The data cover 13 films that contain vanadium. Their density of states near the Fermi level and work function were computed in SIESTA at the vdW-DF-cx level. The structures used here come from an earlier relaxation with PBEsol.

```
crystal	crystal structure	film	DOS within 0.2 eV of the Fermi level (states/eV per atom)	work function (eV)
TiVO4(100)	P-42_1m	4.6 Å	0.37	5.0
VO2(001)	P4_2/mnm	5.6 Å	0.47	4.7
VReSi4(100)	–	8 Å, Si at the surface	0.66	4.5
VReSi2Sn2(100)	–	8 Å, Sn at the surface	0.66	4.6
TaV2MoC4(010)	C2/m	4.5 Å	0.68	4.2
VReSi2Ge2(100)	–	8 Å, Ge at the surface	0.74	4.4
VMoC2(10-10)	R-3m	3.5 Å	0.75	4.3
VGa2ReSi2(100)	–	8 Å, Ga at the surface	0.75	3.5
VCrSe2(10-10)	P-3m1	6.3 Å	0.80	4.5
Ti2VSi2Ge(001)	–	9 Å, V at the surface	0.93	4.2
VPt3(100)	I4/mmm	5.8 Å	1.11	5.0
NbVS4(010)	Cmmm	4.1 Å	1.20	5.3
VIr(110)	P4/mmm	7.7 Å	1.32	4.6
```

NbVS4(010) has the largest work function, with 5.3 eV. VGa2ReSi2(100) has the smallest, with 3.5 eV. The work function and the density of states near the Fermi level show no clear relation in this table. The mean work function is 4.2 eV for the 5 crystals that contain silicon. It is 4.7 eV for the remaining crystals.